Below are net spin moment per atom and density of states near the Fermi level for 8 crystals with the cubic Laves structure. The values come from r2SCAN calculations run in VASP. Before these calculations, all structures had been relaxed with PBEsol.

```
crystal  net moment per atom (μB)  DOS within 0.2 eV of the Fermi level (states/eV per atom)
LuFe2                        1.19                                                      0.812
TaCo2                        1.01                                                      0.794
Fe2Ni                        1.90                                                      0.725
ZrFe2                        1.11                                                      0.536
GdZn2                        0.00                                                      0.497
ScFe2                        1.05                                                      0.476
GdNi2                        0.00                                                      0.429
GdPt2                        0.00                                                      0.401
```

As a rule, where the net spin moment per atom is larger, the density of states near the Fermi level is higher too. ZrFe2 and TaCo2 go against this. ZrFe2 has the larger net spin moment per atom (1.11 μB against 1.01 μB), yet its density of states near the Fermi level is lower: 0.536 states/eV per atom against 0.794 states/eV per atom. Split the table into the 3 crystals that contain gadolinium and the rest. The mean net spin moment per atom is 0.00 μB in the first group and 1.25 μB in the second.